Crystals of space group P6/mmm that contain cobalt: transverse speed of sound, longitudinal speed of sound, mean nearest-neighbour distance and elastic constant C13

The table lists transverse speed of sound, longitudinal speed of sound, mean nearest-neighbour distance and elastic constant C13 for 16 crystals of space group P6/mmm that contain cobalt. All values were calculated with PET-OMat-S in UPET.

```
crystal    transverse speed of sound (km/s)  longitudinal speed of sound (km/s)  mean nearest-neighbour distance (Å)  C13 (GPa)
CaLi9Co2                              2.307                                4.30                                2.652          9
ZnCo                                  2.659                                4.95                                2.473         40
ThCo2                                 1.678                                3.63                                2.533         65
CoSn                                  2.695                                4.82                                2.618         67
LaYCo6Sn4                             2.894                                5.04                                2.662         76
YCo6Ge6                               3.217                                5.73                                2.465         81
GdCo3Ni2                              2.538                                4.83                                2.505         83
LuCo5                                 2.382                                4.56                                2.482         86
CaMnCo10                              2.703                                5.31                                2.465         93
CaZrCo10                              2.083                                4.91                                2.476         94
VCo6Ge6                               3.361                                5.96                                2.436        100
ZrCo6Si6                              4.373                                7.53                                2.372        111
LuCo3P2                               3.123                                5.72                                2.373        114
TiCo6Si6                              4.577                                7.80                                2.357        118
ScCo3P2                               3.731                                6.87                                2.354        127
ZrCo3P2                               3.249                                6.41                                2.361        143
```

The elastic constant C13 ranges from 9 GPa for CaLi9Co2 to 143 GPa for ZrCo3P2. Sort the crystals by mean nearest-neighbour distance. The elastic constant C13 then mostly falls along the list. So a larger mean nearest-neighbour distance tends to go with a lower elastic constant C13.

The tendency does not hold for LaYCo6Sn4 and ZnCo. The mean nearest-neighbour distance is 2.662 Å for LaYCo6Sn4 and 2.473 Å for ZnCo. The elastic constant C13 is 76 GPa for LaYCo6Sn4 and 40 GPa for ZnCo, so higher for LaYCo6Sn4. Group the crystals. 3 of them contain phosphorus, with a mean elastic constant C13 of 128 GPa. The others give a mean of 79 GPa. The mean nearest-neighbour distance of CaLi9Co2 is 2.652 Å. For LaYCo6Sn4, it is 2.662 Å, nearly the same. But the elastic constant C13 values are 9 GPa and 76 GPa.